For 9 crystals that contain gallium, we calculated the band gaps with r2SCAN+D3(BJ) in GPAW, and the results are listed in the table. The crystal structures were relaxed beforehand with a different method, PBEsol. Unlike the other columns, the mean atomic mass needs no calculation, since the formula alone fixes it.

```
crystal           band gap (eV)  mean atomic mass (u)
Ga3SbP2 (Imm2)              1.1                 65.48
GaInAsN (P3m1)              0.0                 68.37
AlGa4As5 (Imm2)             1.2                 68.05
Ga3InP4 (P-4m2)             1.8                 55.99
Al3Ga3AsP5 (Cm)             1.8                 43.33
AlGa3SbAs2P (Pm)            0.8                 67.34
GaInSbAs (Pmm2)             0.0                 95.31
GaTlAsP (P3m1)              0.0                 95.00
Ga4SbAs3 (P-43m)            0.5                 78.18
```

Among the crystals that contain aluminium, of which there are 3, the band gap averages 1.3 eV. The rest of the table averages 0.6 eV. As a rule, the crystals with a larger band gap have a lower mean atomic mass, though the rule is not strict. The tendency does not hold everywhere. Take AlGa4As5 and Ga3SbP2: AlGa4As5 has the larger band gap, 1.2 eV against 1.1 eV, but its mean atomic mass of 68.05 u is higher than the 65.48 u of Ga3SbP2.